## Distance to the site's neighbours and change in volume per atom for point defects in crystals that contain nickel

Using revTPSS as implemented in VASP, the distance to the site's neighbours and change in volume per atom were calculated for 11 point defects in crystals that contain nickel. The results are shown below.

\begin{tabular}{lrrrr}
\hline
crystal & crystal structure & defect & mean distance to neighbours (Å) & change in volume (\%) \\
\hline
TlNi2Se2 & I4/mmm & S-doped, cell of 25 atoms & 2.2098 & -0.868 \\
Co3NiSi8 & Pmmm & Cu-doped, cell of 24 atoms & 2.3644 & 1.072 \\
ScNi2 & cubic Laves & 25\% Cu & 2.4128 & 2.304 \\
Ni2Si & Pnma & 25\% Al & 2.4374 & 1.202 \\
Ni7Pt & Fm-3m & 14.3\% Au & 2.5580 & 7.021 \\
NiS & NiAs type & 16.7\% Au & 2.5857 & 7.731 \\
GaNi & CsCl type & In-doped, cell of 32 atoms & 2.5881 & 1.783 \\
NiBi & NiAs type & 25\% Sb & 2.6424 & -2.931 \\
Ni5Te8 & P-3m1 & Zn-doped, cell of 26 atoms & 2.7089 & 0.821 \\
Ti4Ni4Si3Ge & Pm & 12.5\% Sc & 2.7428 & 1.542 \\
Cd3Ni & Cu3Au type & 16.7\% Au & 2.8723 & -2.403 \\
\hline
\end{tabular}

The change in volume per atom ranges from -2.931 % for NiBi with 25% Sb up to 7.731 % for NiS with 16.7% Au. In this table, the distance to the site's neighbours and the change in volume per atom show no clear relation. With distances to the site's neighbours of 2.5857 Å and 2.5881 Å, NiS with 16.7% Au and In-doped GaNi are close in distance to the site's neighbours, but their changes in volume per atom (7.731 % and 1.783 %) are not.